Density of states near the Fermi level and maximum atomic spin moment of point defects in crystals that contain platinum

We ran WC calculations in FLEUR for 9 point defects in crystals that contain platinum. The table shows the resulting density of states near the Fermi level and maximum atomic spin moment. We did not relax the structures with the same method. The relaxation was done before, with PBEsol.

```
crystal    crystal structure    defect  DOS within 0.4 eV of the Fermi level (states/eV per atom)  max. spin moment of an atom (μB)
NiPt3             Cu3Au type  16.7% Zn                                                       1.09                             0.546
Co3Ni4Pt              P4/mmm    25% Cu                                                       1.19                             1.748
CoPt                    R-3m  12.5% Zn                                                       1.11                             1.870
FeNiPt                  P3m1    25% Cu                                                       0.97                             2.717
FeNi5Pt2              P4/mmm    20% Pd                                                       1.22                             2.925
Fe3Pd3Pt2              P-4m2    25% Zn                                                       0.87                             2.981
Fe4Ni7Pt5               Cmm2    20% Ir                                                       1.00                             3.009
Mn2PtRuP2             Pmn2_1    25% Co                                                       0.51                             3.051
MnPtSb              P4_2/mmc    25% Cu                                                       0.50                             4.003
```

Crystals with a larger maximum atomic spin moment tend to have a lower density of states near the Fermi level. Take FeNi5Pt2 with 20% Pd and NiPt3 with 16.7% Zn. The maximum atomic spin moment of FeNi5Pt2 with 20% Pd is larger (2.925 μB vs. 0.546 μB), but its density of states near the Fermi level is higher (1.22 states/eV per atom vs. 1.09 states/eV per atom). This goes against the trend. Similar maximum atomic spin moment does not mean similar density of states near the Fermi level. FeNi5Pt2 with 20% Pd has 2.925 μB and Fe3Pd3Pt2 with 25% Zn has 2.981 μB. But the density of states near the Fermi level is 1.22 states/eV per atom for FeNi5Pt2 with 20% Pd and 0.87 states/eV per atom for Fe3Pd3Pt2 with 25% Zn. The density of states near the Fermi level is highest for FeNi5Pt2 with 20% Pd (1.22 states/eV per atom) and lowest for MnPtSb with 25% Cu (0.50 states/eV per atom).